Using VASP 6.6.1 at the LDA level, the volume per atom, density and maximum atomic spin moment were worked out for 7 crystals that contain titanium, as the table shows.

\begin{tabular}{lrrr}
\hline
crystal & volume per atom (Å³) & density (g/cm³) & max. spin moment of an atom (μB) \\
\hline
KTiSeS (Pmm2) & 28.2 & 2.911 & 0.71 \\
TiInNi (Amm2) & 15.6 & 7.837 & 0.47 \\
TiFeRhRe (P4mm) & 13.1 & 12.417 & 1.11 \\
TiCrPb2O6 (P4/mmm) & 11.3 & 8.947 & 1.77 \\
La2TiFeO6 (P4/mmm) & 11.1 & 7.155 & 0.85 \\
Sr2TiMnO6 (Fm-3m) & 10.9 & 5.678 & 2.50 \\
TiCrN2 (P4/mmm) & 8.7 & 6.090 & 2.04 \\
\hline
\end{tabular}

Among these crystals, KTiSeS had the largest volume per atom, at 28.2 Å³, and TiCrN2 the smallest, at 8.7 Å³. The maximum atomic spin moment and the volume per atom tended to move in opposite directions in this table. A counterexample came from KTiSeS and TiInNi: with 0.71 μB the maximum atomic spin moment of KTiSeS was larger than the 0.47 μB of TiInNi, but its volume per atom of 28.2 Å³ was larger than 15.6 Å³.